Calculations with PBE+U, carried out in VASP 6.6.1, gave the formation energy, volume per atom and maximum atomic spin moment of 18 crystals of space group Imma that contain oxygen shown in the table. Unlike the other columns, the mean atomic mass was derived from the chemical formula rather than from the calculations. Whether all of these crystals can actually be made was not addressed by the calculations, and some of them exist only on paper.

```
crystal    mean atomic mass (u)  formation energy (eV/atom)  volume per atom (Å³)  max. spin moment of an atom (μB)
LaV2BiO7                  51.07                      −2.640                 12.77                               1.0
LiNiSnO4                  35.48                      −1.765                 11.43                               1.3
TiNiAgO4                  39.78                      −1.879                 11.91                               1.7
ZnNiSnO4                  43.83                      −1.793                 11.83                               1.8
MgCrCdO4                  36.10                      −2.034                 12.14                               2.4
VCoRhO4                   39.54                      −1.726                 11.20                               2.7
Ba2AlCoO5                 48.95                      −2.652                 14.04                               2.8
LiMnNiO4                  26.37                      −1.725                  9.97                               3.1
AlGaFeO4                  30.94                      −2.426                 10.40                               3.7
GaFeBiO4                  56.93                      −1.704                 13.40                               3.8
Cr2Te2O7                  42.84                      −1.525                 12.82                               3.8
LiMnBiO4                  47.84                      −1.790                 13.74                               3.9
NaZrMnO4                  33.31                      −2.765                 13.29                               3.9
MnTlNiO4                  54.57                      −1.462                 12.41                               3.9
GaFeNiO4                  35.47                      −1.782                 10.65                               4.2
MnNiSnO4                  42.33                      −1.745                 12.35                               4.6
MnNiGeO4                  35.75                      −1.858                 11.16                               4.6
MnFeGeO4                  35.34                      −1.950                 11.58                               4.6
```

With 14.04 Å³, Ba2AlCoO5 showed the largest volume per atom of all entries. At the other end, the volume per atom of LiMnNiO4 was 9.97 Å³. A tendency was seen for the volume per atom to be larger in crystals with a higher mean atomic mass. An exception was ZnNiSnO4, whose mean atomic mass of 43.83 u exceeded the 33.31 u of NaZrMnO4, while its volume per atom of 11.83 Å³ was smaller than the 13.29 Å³ of NaZrMnO4.